### Computed maximum gap near the Fermi level, distance to the site's neighbours and change in volume per atom for point defects in crystals that contain aluminium

We calculated the maximum gap near the Fermi level, distance to the site's neighbours and change in volume per atom of 11 point defects in crystals that contain aluminium with r2SCAN, using the unnamed code, and the results are given below.

| crystal | crystal structure | defect | max. gap near the Fermi level (eV) | mean distance to neighbours (Å) | change in volume (%) |
|---|---|---|---|---|---|
| AlGa2Sb3 | C222_1 | 12.5% Mg | 0.7 | 2.7580 | 1.2 |
| Al2SbAs | Cm | 8.33% Ge | 0.4 | 2.6630 | 0.6 |
| AlGaInP3 | P3m1 | Hg-doped, cell of 24 atoms | 1.3 | 2.5338 | 1.4 |
| AlCuSe2 | I-42d | Zn-doped, cell of 40 atoms | 1.3 | 2.4921 | 1.7 |
| AlAgS2 | P3m1 | Zn-doped, cell of 36 atoms | 2.2 | 2.4304 | -0.1 |
| Al2Ga2AsP3 | Cm | Si-doped, cell of 32 atoms | 1.4 | 2.3953 | 0.0 |
| Sc3AlN4 | R-3m | Pb-doped, cell of 32 atoms | 0.9 | 2.2916 | 1.6 |
| AlN | wurtzite | 6.25% O | 4.5 | 1.9519 | 1.0 |
| Al5In3N8 | Pm | Ge-doped, cell of 32 atoms | 1.9 | 1.9142 | -1.4 |
| LaAlO3 | R-3c | 7.14% P | 4.2 | 1.7286 | -0.5 |
| Al2SiGeO7 | Cm | 14.3% F | 3.1 | 1.6005 | 29.1 |

Where the distance to the site's neighbours was larger, the maximum gap near the Fermi level was usually smaller. Zn-doped AlAgS2 and Pb-doped Sc3AlN4 went against this. Zn-doped AlAgS2 had the larger distance to the site's neighbours, 2.4304 Å against 2.2916 Å, but its maximum gap near the Fermi level, 2.2 eV, was larger than the 0.9 eV of Pb-doped Sc3AlN4. AlGa2Sb3 with 12.5% Mg had the largest distance to the site's neighbours, 2.7580 Å, and Al2SiGeO7 with 14.3% F the smallest, 1.6005 Å. With almost equal distance to the site's neighbours (1.9519 Å for AlN with 6.25% O, 1.9142 Å for Ge-doped Al5In3N8), the two differed clearly in maximum gap near the Fermi level, at 4.5 eV and 1.9 eV.